The maximum atomic spin moments of 9 crystals of space group P4/mmm were computed with LDA (VWN) in FLEUR MaX-R8.1. The table collects the results. Structural relaxation had been done with r2SCAN before these calculations. The mean atomic mass follows directly from the formula and was not calculated.

```
crystal	max. spin moment of an atom (μB)	mean atomic mass (u)
AuRh	0.0	149.9
NiPt	0.6	126.9
FeNiPt2	3.1	126.2
MnCoPd6	3.8	94.0
TaRuPb2O6	0.3	79.2
NbFePb2O6	3.1	65.9
HfVO4	1.0	48.9
CaNiO2	0.4	32.7
CaMnO2	3.0	31.8
```

The maximum atomic spin moment shows no clear trend with the mean atomic mass. Of all entries, MnCoPd6 has the largest maximum atomic spin moment (3.8 μB). AuRh has the smallest (0.0 μB).